# Computed values of Fermi velocity and degree of spin polarisation near the Fermi level for crystals of three elements

Values of Fermi velocity and degree of spin polarisation near the Fermi level are given for 9 crystals of three elements. All were obtained from r2SCAN calculations performed with the unnamed plane-wave code. Structural relaxation preceded these calculations and was performed with PBE.

```json
[
  {"crystal": "NiMoSi", "structure": "half-Heusler", "mean Fermi velocity (×10⁵ m/s)": 1.683, "degree of spin polarisation (%)": 38.4},
  {"crystal": "NiCuIr", "structure": "Fmm2", "mean Fermi velocity (×10⁵ m/s)": 3.443, "degree of spin polarisation (%)": 52.0},
  {"crystal": "Al2CoIr", "structure": "P4/mmm", "mean Fermi velocity (×10⁵ m/s)": 6.143, "degree of spin polarisation (%)": 40.0},
  {"crystal": "FeCoPd2", "structure": "Pmmm", "mean Fermi velocity (×10⁵ m/s)": 4.012, "degree of spin polarisation (%)": 63.5},
  {"crystal": "MnAl2Ni", "structure": "P4/mmm", "mean Fermi velocity (×10⁵ m/s)": 4.644, "degree of spin polarisation (%)": 8.6},
  {"crystal": "Ni2PdPt", "structure": "Pmmm", "mean Fermi velocity (×10⁵ m/s)": 2.949, "degree of spin polarisation (%)": 70.8},
  {"crystal": "CoNiCu", "structure": "Fmm2", "mean Fermi velocity (×10⁵ m/s)": 3.695, "degree of spin polarisation (%)": 64.9},
  {"crystal": "GaCuO2", "structure": "P3m1", "mean Fermi velocity (×10⁵ m/s)": 1.742, "degree of spin polarisation (%)": 58.8},
  {"crystal": "FeCoNi", "structure": "I4mm", "mean Fermi velocity (×10⁵ m/s)": 3.075, "degree of spin polarisation (%)": 62.8}
]
```

The values show no systematic dependence of the Fermi velocity on the degree of spin polarisation near the Fermi level. Ni2PdPt has the highest degree of spin polarisation near the Fermi level in the table, 70.8 %. The lowest value, 8.6 %, belongs to MnAl2Ni.